Comparing electron affinity and minimum direct gap across films that contain gallium

This table gives calculated electron affinity and minimum direct gap for 15 films that contain gallium. All values come from PBEsol+D3 calculations that we run in GPAW. The calculations use crystal structures that we relax beforehand with PBE.

```
crystal               crystal structure                     film  electron affinity (eV)  minimum direct gap (eV)
Ga3Sb2P(100)                      I-4m2                    8.5 Å                     4.3                      0.3
GaInSbAs(11-20)                     R3m                    6.6 Å                     4.5                      0.4
Al5Ga5Sb4As6(11-20)                   –  10 Å, Sb at the surface                     4.3                      0.6
Ga2AsN(11-20)                       R3m                    5.4 Å                     4.6                      0.6
GaIn4As5(010)                      Imm2                   10.8 Å                     4.2                      0.6
AlGaInAs3(11-20)                   P3m1                    6.2 Å                     4.8                      0.7
Al3Ga3Sb3As2P(10-10)               P31m                    6.3 Å                     4.7                      0.8
Ga2Te3(010)                          Cc                   19.3 Å                     4.4                      0.9
GaIn2AsP2(010)                     Imm2                    8.3 Å                     4.1                      0.9
Al5Ga5As6P4(11-20)                    –   10 Å, P at the surface                     4.5                      1.0
GaAlAs2(11-20)                        –  10 Å, As at the surface                     4.4                      1.0
Ga2PN(11-20)                       P3m1                    7.1 Å                     4.4                      1.0
AlGa3As2P2(010)                      Cm                    9.9 Å                     4.3                      1.2
GaAlP2(100)                       P-4m2                    9.7 Å                     4.6                      1.3
GaInAs2(11-20)                      R3m                    4.2 Å                     3.7                      1.7
```

The largest electron affinity we find is that of AlGaInAs3(11-20), 4.8 eV, and the smallest electron affinity is that of GaInAs2(11-20), 3.7 eV. For this set of crystals, knowing the minimum direct gap tells us little about the electron affinity.